The table below lists the calculated work function and density of states near the Fermi level of 9 sheets that contain sulfur. All values were obtained with LDA in VASP 6.6.1. Relaxation of the crystal structures preceded these calculations and was carried out with PBE+D3(BJ).

| crystal | form | work function (eV) | DOS within 0.2 eV of the Fermi level (states/eV per atom) |
|---|---|---|---|
| ZrMoS4 | 2 layers | 6.4 | 0.617 |
| NbS2 | 5 layers | 6.4 | 0.854 |
| TaS2 | 5 layers | 6.2 | 0.757 |
| Ta2WS6 | 2 layers | 6.2 | 0.546 |
| TiS2 | 5 layers | 6.1 | 0.205 |
| TaSnS4 | 2 layers | 5.8 | 0.411 |
| HfTeS | parallel, S over a hollow | 5.5 | 0.370 |
| ReMoS4 | 5 layers | 4.7 | 0.449 |
| ReWMo2S8 | 2 layers | 4.4 | 0.424 |

Of all the entries, NbS2 shows the highest density of states near the Fermi level and TiS2 the lowest: 0.854 states/eV per atom against 0.205 states/eV per atom. Broadly speaking, work function and density of states near the Fermi level increase together in this table. The trend fails for TiS2 against ReMoS4: TiS2 leads in work function (6.1 eV against 4.7 eV), but its density of states near the Fermi level is lower (0.205 states/eV per atom against 0.449 states/eV per atom). The comparison of HfTeS with ReWMo2S8 yields a further exception. Here HfTeS shows the larger work function, 5.5 eV against 4.4 eV for ReWMo2S8, and still its density of states near the Fermi level is lower, namely 0.370 states/eV per atom rather than 0.424 states/eV per atom.